The maximum atomic spin moments in this table belong to 17 crystals of space group P-6m2 and result from calculations with PBE in CP2K. Before these calculations, another method, PBE+D3(BJ), relaxed the structures. The mean atomic mass is not a result of the calculations. It follows directly from the formula.

| crystal | max. spin moment of an atom (μB) | mean atomic mass (u) |
|---|---|---|
| VMoS4 | 0.869 | 45.86 |
| V2WMoS8 | 0.917 | 53.18 |
| NbReMo2S8 | 0.402 | 60.62 |
| NbVSe2S2 | 0.961 | 60.99 |
| TaFeP2Cl2 | 0.726 | 61.61 |
| V3WSe4S4 | 1.016 | 65.07 |
| V3ReSe4S4 | 1.064 | 65.26 |
| ZrReS4 | 0.000 | 67.61 |
| VW3S8 | 0.900 | 71.58 |
| NbVW2Se4S4 | 0.977 | 79.64 |
| TaReS4 | 0.290 | 82.57 |
| TaReW2S8 | 0.500 | 82.61 |
| ReMoSe4 | 0.159 | 99.67 |
| ReSnTe2S2 | 0.191 | 104.04 |
| TaReSe4 | 0.421 | 113.84 |
| ReTeS | 0.368 | 115.29 |
| VBiTe4 | 1.230 | 128.39 |

VBiTe4 has the largest maximum atomic spin moment in the table, 1.230 μB, and ZrReS4 has the smallest, 0.000 μB. The maximum atomic spin moment and the mean atomic mass show no clear relation in this table. Averaged over the 8 crystals that contain vanadium, the maximum atomic spin moment comes to 0.992 μB. The other crystals give a mean of 0.340 μB.